Here we look at 12 point defects in crystals that contain titanium. For each of them the table gives the defect formation energy and maximum shift of a host atom, calculated with r2SCAN in VASP.

| crystal | crystal structure | defect | defect formation energy (eV) | max. shift of a host atom (Å) |
|---|---|---|---|---|
| TiAl2 | Pmmn | Al-on-Ti antisite, cell of 24 atoms | -0.5 | 0.06 |
| Ti5NbRu6 | I4/mmm | Ti-on-Ru antisite (next to 2 Nb and 6 Ti), cell of 24 atoms | 1.3 | 0.02 |
| Zr2HfTiO8 | I-42m | Ti-on-Zr antisite, cell of 24 atoms | 1.5 | 0.23 |
| TiN | rock salt | O interstitial, cell of 33 atoms | 2.2 | 0.30 |
| TiTaWN3 | P3m1 | W-on-Ti antisite, cell of 24 atoms | 2.6 | 0.03 |
| TiTaPb2O6 | P4/mmm | Ti interstitial, cell of 31 atoms | 2.7 | 0.69 |
| Ti | fcc | Ti interstitial, cell of 28 atoms | 3.3 | 0.31 |
| Hf3TiN4 | Pm-3m | N vacancy (next to 4 Hf and 2 Ti), cell of 31 atoms | 3.5 | 0.03 |
| TiNbMoSi6 | P2 | Nb vacancy, cell of 35 atoms | 4.0 | 0.16 |
| ZrTiPt2Sn2 | R3m | Pt-on-Zr antisite, cell of 24 atoms | 4.3 | 0.05 |
| BaSr2Ti3O9 | P-3m1 | O vacancy (site 1 of 2), cell of 29 atoms | 5.8 | 0.15 |
| SrCaTi2O6 | I-42m | O vacancy (site 2 of 2), cell of 39 atoms | 6.0 | 0.10 |

Of all the crystals listed, the Ti interstitial in TiTaPb2O6 has the largest maximum shift of a host atom, at 0.69 Å. The smallest maximum shift of a host atom belongs to the Ti-on-Ru antisite in Ti5NbRu6, at 0.02 Å. The maximum shift of a host atom and the defect formation energy seem to vary independently of each other in this table. The 4 crystals that contain oxygen have a mean maximum shift of a host atom of 0.29 Å, while the others average 0.12 Å. Here we consider neutral defects only, and the energies assume that atoms are exchanged with the pure elements.